PET-MAD-S 1.6 calculations in UPET 0.3.1 gave the estimated Vickers hardness and density listed here for 15 crystals that contain phosphorus.

```
crystal,estimated Vickers hardness (GPa),density (g/cm³)
Al5As3P2 (Imm2),6.5,3.19
Al3B2As3P2 (Imm2),9.4,3.57
Al2InAsP2 (Cm),5.8,3.69
GaP (R-3m),7.7,4.12
Al4In2SbAs3P2 (Cm),5.1,4.16
Ga2InB3As2P4 (P1),9.7,4.50
Al2Ga3Sb3P2 (Imm2),5.4,4.53
AlGa5As4P2 (Pmm2),6.5,4.65
Al2In4SbAs3P2 (P1),4.5,4.82
In3AsP2 (C222),4.2,5.01
Ga2In2SbAsP2 (Cm),4.9,5.09
Ga6Sb3AsP2 (Pm),5.5,5.13
In2AsP (C2),4.0,5.15
Ga2In4Sb3P3 (C2),4.4,5.24
Ga2In4Sb3As2P (C2),4.1,5.48
```

The estimated Vickers hardness is highest for Ga2InB3As2P4, at 9.7 GPa, and lowest for In2AsP, at 4.0 GPa. Broadly, estimated Vickers hardness and density run opposite, so a higher estimated Vickers hardness usually means a lower density. Compare Ga2InB3As2P4 and Al5As3P2: the estimated Vickers hardness is 9.7 GPa against 6.5 GPa, so higher for Ga2InB3As2P4, but the density of Ga2InB3As2P4, 4.50 g/cm³, is higher than the 3.19 g/cm³ of Al5As3P2. AlGa5As4P2 and Al4In2SbAs3P2 likewise run against the trend, since the estimated Vickers hardness of AlGa5As4P2 is higher, 6.5 GPa compared with 5.1 GPa, while its density is higher, 4.65 g/cm³ compared with 4.16 g/cm³. The 7 crystals that contain antimony have a mean estimated Vickers hardness of 4.8 GPa, the others one of 6.7 GPa.